This table gives volume per atom and elastic constant C12 for 18 crystals of space group Fm-3m. None of these values are measured. They come from r2SCAN calculations carried out in VASP 6.6.1.

\begin{tabular}{lrr}
\hline
crystal & volume per atom (Å³) & C12 (GPa) \\
\hline
SrGe2PbO6 & 11.22 & 132 \\
Sr2FeRuO6 & 12.17 & 108 \\
Ba2AlOsO6 & 12.42 & 133 \\
Ba2GaOsO6 & 12.88 & 129 \\
HfTiPb2O6 & 12.96 & 115 \\
Ba2HfTiO6 & 13.56 & 104 \\
CaTa2O6 & 13.57 & 84 \\
InW3 & 16.91 & 250 \\
ZrTaF6 & 17.87 & 23 \\
Li3Pb & 18.74 & 22 \\
Ag3Sn & 19.02 & 88 \\
Cs2PtH6 & 20.14 & 11 \\
Cs2PtF6 & 20.33 & 13 \\
Ba2AlOsS6 & 21.55 & 62 \\
Ba2AlOsSe6 & 25.19 & 51 \\
K2PtCl6 & 25.96 & 13 \\
Rb2TiCl6 & 27.61 & 12 \\
HfTiCl6 & 29.98 & 9 \\
\hline
\end{tabular}

The elastic constant C12 is highest for InW3 (250 GPa) and lowest for HfTiCl6 (9 GPa). The volume per atom and the elastic constant C12 tend to move in opposite directions here: a larger volume per atom usually comes with a lower elastic constant C12. The trend does not hold for InW3 and Sr2FeRuO6. The volume per atom is 16.91 Å³ for InW3 and 12.17 Å³ for Sr2FeRuO6, while the elastic constant C12 is 250 GPa and 108 GPa respectively, so the elastic constant C12 of InW3 is higher. Of the crystals in the table, 3 contain chlorine. Their mean elastic constant C12 is 11 GPa, while the others average 88 GPa. For Ba2AlOsO6 133 GPa, Ba2AlOsS6 62 GPa, Ba2AlOsSe6 51 GPa, where one element moves down its group and the rest is unchanged, the elastic constant C12 decreases with each step.